**Hydrogen interstitials compared by maximum shift of a host atom and defect formation energy**

Given: the maximum shift of a host atom and defect formation energy of 12 hydrogen interstitials, as calculated with LDA in VASP.

```
crystal     crystal structure                            defect  max. shift of a host atom (Å)  defect formation energy (eV)
AlInO3                    R32  H interstitial, cell of 41 atoms                            0.2                          1.80
YSc5N6                  P-3m1  H interstitial, cell of 37 atoms                            0.1                          0.30
ZrHfCN                    R3m  H interstitial, cell of 29 atoms                            0.1                          1.00
TiTaCo6                P4/mmm  H interstitial, cell of 33 atoms                            0.0                         −0.78
FeNi3              Cu3Au type  H interstitial, cell of 33 atoms                            0.0                         −0.23
Co3NiSi8                 Cmmm  H interstitial, cell of 25 atoms                            0.2                          0.70
Cd2TeS                   P3m1  H interstitial, cell of 37 atoms                            1.0                          1.19
La2NiSi3                P-6m2  H interstitial, cell of 25 atoms                            0.1                         −0.65
MgZnCd4Se6                 Pm  H interstitial, cell of 25 atoms                            0.5                          1.76
CdHgSeS                   R3m  H interstitial, cell of 29 atoms                            0.7                          1.02
Ba2LiOsO6               Fm-3m  H interstitial, cell of 31 atoms                            0.3                         −0.57
BaCuP                P6_3/mmc  H interstitial, cell of 25 atoms                            0.1                         −0.16
```

Crystals with a larger maximum shift of a host atom mostly have a higher defect formation energy. The H interstitial in Ba2LiOsO6 breaks this tendency: its maximum shift of a host atom is larger than that of the H interstitial in ZrHfCN (0.3 Å against 0.1 Å), yet its defect formation energy is lower (−0.57 eV against 1.00 eV). Of these, the H interstitial in AlInO3 has the highest defect formation energy (1.80 eV) and the H interstitial in TiTaCo6 the lowest defect formation energy (−0.78 eV). The mean defect formation energy is 1.32 eV among the 3 crystals that contain cadmium and 0.16 eV among the rest.

The defects are neutral, and their energies are for atoms exchanged with the pure elements.